Below are calculated minimum optical phonon frequency, density and maximum zone-centre phonon frequency without LO shift for 18 crystals that contain magnesium. The calculations used PET-OMAD-S and ran in UPET 0.3.1. Unlike the other values, the mean atomic mass is fixed by the formula alone.

```
crystal       structure  min. optical phonon at Γ (cm⁻¹)  density (g/cm³)  mean atomic mass (u)  max. phonon at Γ, no LO shift (cm⁻¹)
MgAgAuSn          F-43m                             63.3             9.82                 112.0                                 185.5
Y3Mg3CuAg2         Amm2                             50.6             5.20                  68.8                                 283.3
BaCaMg4As4         P2/m                             82.3             3.84                  57.4                                 297.1
Mg2AlAuTe4        I-42m                             23.0             5.19                  97.9                                 300.3
Mg4AgAs3          P-6m2                           -114.7             4.08                  53.7                                 321.2
Mg2BrCl3          P-6m2                             47.3             2.46                  39.1                                 347.3
LiMg2Pt         Heusler                            157.7             6.47                  62.7                                 357.5
MgZn2CdS4         I-42m                             72.9             3.85                  49.5                                 368.4
LiMgAs             Pnma                             90.3             3.01                  35.4                                 387.3
MgF2           fluorite                            255.8             3.44                  20.8                                 394.3
MgZn2N2           P-3m1                            145.4             5.64                  36.6                                 437.9
LiMg4As3          P-6m2                           -282.4             3.21                  41.1                                 494.0
MgIr2O4          spinel                            122.2             9.75                  67.5                                 607.9
Mg4TiN4           P-43m                            196.8             2.99                  22.3                                 622.4
Mg2Ni3O8         P6_3mc                             87.6             4.60                  27.1                                 722.4
Mg4HfSi2SnN8         P1                            140.7             4.82                  35.2                                 856.3
CaMgC4               Cm                             98.0             2.27                  18.7                                1868.5
MgSnC2N4           C2/m                             74.8             3.52                  27.9                                2007.2
```

Crystals with a higher mean atomic mass mostly have a lower maximum zone-centre phonon frequency without LO shift. The rule is not strict, though. Not every crystal fits. MgIr2O4 has a higher mean atomic mass than Mg2BrCl3, 67.5 u against 39.1 u. Yet its maximum zone-centre phonon frequency without LO shift is higher, 607.9 cm⁻¹ against 347.3 cm⁻¹. The table lists phonon frequencies. Negative values are a common way to write imaginary frequencies. Where they appear, the structure is unstable in this form.